## Calculated values of density and volume per atom across crystals of space group Pm

For 15 crystals of space group Pm, the density and volume per atom were calculated with LDA using CP2K, and the results are collected in the table below.

\begin{tabular}{lrr}
\hline
crystal & density (g/cm³) & volume per atom (Å³) \\
\hline
Al8As5P3 & 3.31 & 21.424 \\
Zn3Al2Si3N8 & 4.59 & 10.095 \\
Si4Sn3C & 4.76 & 20.973 \\
AlBSbAs & 4.85 & 20.052 \\
SiGe2Sn & 5.11 & 23.705 \\
AlGaIn2Te2Se2 & 5.32 & 28.833 \\
SiSnTe2S2 & 5.36 & 24.071 \\
Zr2Ti2Si3Ge & 5.69 & 15.860 \\
Zn2CdHgSe2S2 & 6.00 & 23.034 \\
AlGaIn2N4 & 6.14 & 12.932 \\
TiMoTeSe2S & 6.16 & 20.733 \\
Mo4TeSe2S5 & 6.19 & 18.543 \\
Zn2CdHgSe4 & 6.38 & 24.696 \\
Bi2Sb6Te6SeS5 & 6.48 & 27.596 \\
Co4Si3Ge & 7.17 & 11.363 \\
\hline
\end{tabular}

Within this set, knowing the density of a crystal says little about its volume per atom. Density follows directly from two quantities: the mean atomic mass in u and the volume per atom in Å³. Their ratio, multiplied by 1.6605, is the density in g/cm³. For AlGaIn2N4, the density is 6.14 g/cm³ and the volume per atom 12.932 Å³. For TiMoTeSe2S, the figures are 6.16 g/cm³ and 20.733 Å³, so a similar density comes with a clearly different volume per atom. Averaged over the 6 crystals that contain selenium, the volume per atom is 23.906 Å³. The remaining crystals average 17.831 Å³.